Calculated degree of spin polarisation near the Fermi level and density of states near the Fermi level of crystals that contain lead

Calculations with TPSS in VASP have now been completed for 9 crystals that contain lead, and the table presents the resulting degree of spin polarisation near the Fermi level and density of states near the Fermi level. All calculations start from structures that had previously been relaxed with PBE. It should be stated that the mean atomic mass follows from the formula alone and is not a calculated quantity.

| crystal | mean atomic mass (u) | degree of spin polarisation (%) | DOS within 0.2 eV of the Fermi level (states/eV per atom) |
|---|---|---|---|
| TiMnPb2O6 (P4/mmm) | 61 | 81.1 | 0.1 |
| BaRu2PbO6 (Imm2) | 64 | 66.8 | 0.3 |
| TiVPb2O6 (P4/mmm) | 61 | 96.1 | 0.2 |
| TiRuPb2O6 (P4/mmm) | 66 | 13.6 | 0.3 |
| Cr3Fe3Pb2 (P-6m2) | 92 | 21.6 | 0.5 |
| TiCrPb2O6 (P4/mmm) | 61 | 100.0 | 0.3 |
| Mn2CdFe4Pb (R-3m) | 82 | 45.4 | 1.1 |
| NbRuPb2O6 (P4/mmm) | 70 | 67.3 | 0.2 |
| TiNbPb2O6 (P4/mmm) | 65 | 7.2 | 0.3 |

The table shows a tendency for the degree of spin polarisation near the Fermi level to decrease as the mean atomic mass increases, though not without exceptions. The comparison of Mn2CdFe4Pb with TiNbPb2O6 runs against this tendency. Although the mean atomic mass of Mn2CdFe4Pb is higher, at 82 u compared with 65 u, its degree of spin polarisation near the Fermi level of 45.4 % is higher than the 7.2 % of TiNbPb2O6. At the upper end of the range, TiCrPb2O6 reaches a degree of spin polarisation near the Fermi level of 100.0 %. At the lower end stands TiNbPb2O6, with 7.2 %.